Table of maximum shift of a host atom and defect formation energy for tin vacancies in crystals that contain sulfur

Below are the maximum shift of a host atom and defect formation energy of 7 tin vacancies in crystals that contain sulfur, all calculated with PET-OMat-S+D3(BJ) in UPET.

| crystal | crystal structure | defect | max. shift of a host atom (Å) | defect formation energy (eV) |
|---|---|---|---|---|
| Pt2Sn2SeS7 | P3m1 | Sn vacancy (next to 6 S), cell of 35 atoms | 0.52 | 5.022 |
| PtSnS4 | P2/m | Sn vacancy, cell of 23 atoms | 0.56 | 4.516 |
| Sn3SeS5 | P3m1 | Sn vacancy (site 1 of 3), cell of 35 atoms | 1.21 | 3.544 |
| Sn2SeS3 | P3m1 | Sn vacancy (next to 6 S), −1% biaxial strain in the (0001) plane, cell of 23 atoms | 1.12 | 3.477 |
| HfSn3S8 | Cm | Sn vacancy (site 2 of 3), cell of 23 atoms | 1.95 | 3.370 |
| Sn3Se4S2 | P3m1 | Sn vacancy (site 3 of 3), cell of 35 atoms | 1.55 | 3.105 |
| TiSn2Se3S3 | P3m1 | Sn vacancy (site 1 of 2), cell of 35 atoms | 1.76 | 2.862 |

- Crystals with a higher defect formation energy mostly have a smaller maximum shift of a host atom, though not in every case.
- Compare the Sn vacancy in Sn3SeS5 with the Sn vacancy in Sn2SeS3. The defect formation energy of the Sn vacancy in Sn3SeS5 is higher (3.544 eV against 3.477 eV), and still its maximum shift of a host atom of 1.21 Å is larger than that of the Sn vacancy in Sn2SeS3, which is 1.12 Å.
- Of all the crystals here, the Sn vacancy in HfSn3S8 has the largest maximum shift of a host atom (1.95 Å) and the Sn vacancy in Pt2Sn2SeS7 the smallest (0.52 Å).

The defect energies are for neutral defects, with atoms exchanged with the pure elements.